Calculated density of states near the Fermi level and mean nearest-neighbour distance for crystals that contain indium

Here are 14 crystals that contain indium with their density of states near the Fermi level and mean nearest-neighbour distance. The values come from PBEsol calculations run in VASP.

<table>
<tr><th>crystal</th><th>DOS within 0.2 eV of the Fermi level (states/eV per atom)</th><th>mean nearest-neighbour distance (Å)</th></tr>
<tr><td>In5As4N (R3m)</td><td>0.10</td><td>2.490</td></tr>
<tr><td>InGeSbS4 (I-4m2)</td><td>0.11</td><td>2.578</td></tr>
<tr><td>Ga3InAs2N2 (Pm)</td><td>0.12</td><td>2.128</td></tr>
<tr><td>Ga4InBi3P2 (R3m)</td><td>0.12</td><td>2.527</td></tr>
<tr><td>InAgS2 (P3m1)</td><td>0.18</td><td>2.453</td></tr>
<tr><td>InCuAu2 (Heusler)</td><td>0.26</td><td>2.784</td></tr>
<tr><td>In2Ir (P4/mmm)</td><td>0.29</td><td>2.785</td></tr>
<tr><td>InAgSn (half-Heusler)</td><td>0.31</td><td>2.912</td></tr>
<tr><td>LaIn5Ir (P4/mmm)</td><td>0.33</td><td>2.910</td></tr>
<tr><td>GaIn3Te3Se (Cm)</td><td>0.42</td><td>2.923</td></tr>
<tr><td>In2AuSn2 (I4/mmm)</td><td>0.42</td><td>3.111</td></tr>
<tr><td>InAuSeS (R3m)</td><td>0.47</td><td>2.692</td></tr>
<tr><td>InNiCu (I4mm)</td><td>0.48</td><td>2.570</td></tr>
<tr><td>Sc4In2SbAs (P4/mmm)</td><td>0.88</td><td>3.002</td></tr>
</table>

Mean nearest-neighbour distance and density of states near the Fermi level tend to move together here. The crystals with a larger mean nearest-neighbour distance mostly show a higher density of states near the Fermi level. InAgSn and InNiCu go against this. InAgSn has the larger mean nearest-neighbour distance of the two (2.912 Å against 2.570 Å), yet its density of states near the Fermi level is lower: 0.31 states/eV per atom against 0.48 states/eV per atom.

InGeSbS4 and InNiCu are close in mean nearest-neighbour distance, 2.578 Å against 2.570 Å. In density of states near the Fermi level they sit well apart, 0.11 states/eV per atom against 0.48 states/eV per atom. Of all the crystals here, Ga3InAs2N2 has the smallest mean nearest-neighbour distance, 2.128 Å, and In2AuSn2 the largest, 3.111 Å.